Below are calculated values for 8 crystals of two elements. The table gives the volume per atom and density, computed with BLYP in the unnamed plane-wave code. The calculations do not give the mean atomic mass. It is derived from the formula of each crystal.

| crystal | structure | volume per atom (Å³) | density (g/cm³) | mean atomic mass (u) |
|---|---|---|---|---|
| SnAs | rock salt | 26.51 | 6.1 | 96.82 |
| AlN | rock salt | 8.57 | 4.0 | 20.49 |
| BeTe | zinc blende | 23.77 | 4.8 | 68.31 |
| KI | rock salt | 49.19 | 2.8 | 83.00 |
| ScS | rock salt | 18.66 | 3.4 | 38.51 |
| NaBi | P4/mmm | 30.58 | 6.3 | 115.98 |
| TlF | rock salt | 24.29 | 7.6 | 111.69 |
| AlP | zinc blende | 21.51 | 2.2 | 28.98 |

In general, a higher mean atomic mass goes with a higher density. Compare KI with AlN. The mean atomic mass is 83.00 u for KI and 20.49 u for AlN. The density is 2.8 g/cm³ for KI and 4.0 g/cm³ for AlN, so it is lower for the crystal with the higher mean atomic mass. KI is less dense than AlN, although its atoms are heavier. They take up more room. The volume per atom is 49.19 Å³ for KI and 8.57 Å³ for AlN. TlF has the highest density in the table, 7.6 g/cm³. AlP has the lowest, 2.2 g/cm³.